**Mean nearest-neighbour distance, electron affinity and minimum direct gap of single layers**

Calculations with rev-vdW-DF2, run in VASP 6.6.1, gave the mean nearest-neighbour distance, electron affinity and minimum direct gap of 10 single layers, which are listed in the table.

| crystal | mean nearest-neighbour distance (Å) | electron affinity (eV) | minimum direct gap (eV) |
|---|---|---|---|
| PbCl2 | 2.920 | 4.467 | 3.612 |
| ZrPbBr6 | 2.692 | 4.412 | 2.694 |
| InI | 3.226 | 2.763 | 2.289 |
| P | 2.261 | 4.369 | 2.183 |
| PtO2 | 2.046 | 5.584 | 2.108 |
| GeC | 1.865 | 2.960 | 2.035 |
| BiIO | 2.698 | 4.936 | 1.903 |
| BP | 1.853 | 4.325 | 0.929 |
| ZrI2 | 2.933 | 3.911 | 0.567 |
| La2GeBr2 | 3.070 | 4.450 | 0.467 |

PtO2 gave the largest electron affinity of all the crystals listed (5.584 eV), and InI gave the smallest electron affinity (2.763 eV). In this table, the mean nearest-neighbour distance and the electron affinity showed no clear relation.